### Computed longitudinal speed of sound, Poisson's ratio, transverse speed of sound and elastic constant C11 of crystals that contain oxygen

Calculated with PBE+D3(BJ) in SIESTA, the longitudinal speed of sound, Poisson's ratio, transverse speed of sound and elastic constant C11 of 6 crystals that contain oxygen are collected in the table below. Whether every crystal listed here can actually be made is not settled by these calculations. Some are known only on paper.

```
crystal	structure	longitudinal speed of sound (km/s)	Poisson's ratio	transverse speed of sound (km/s)	C11 (GPa)
CaZn3O4	P-43m	5.278	0.416	2.00	120.6
Zn3CdO4	P-43m	5.710	0.408	2.25	173.7
Ba2InSbO6	P4/mmm	5.748	0.234	3.39	248.2
AlGaIn2O6	P-6m2	6.747	0.307	3.56	261.4
Sr2InSbO6	P4/mmm	5.808	0.305	3.08	265.1
MgO	rock salt	9.748	0.162	6.19	319.4
```

As a rule, a higher elastic constant C11 goes with a higher longitudinal speed of sound in this table, though not in every case. Compared with AlGaIn2O6, Sr2InSbO6 has the higher elastic constant C11 (265.1 GPa against 261.4 GPa), yet its longitudinal speed of sound, at 5.808 km/s against 6.747 km/s, is lower. Elastic constant C11 ranges from 120.6 GPa for CaZn3O4 to 319.4 GPa for MgO.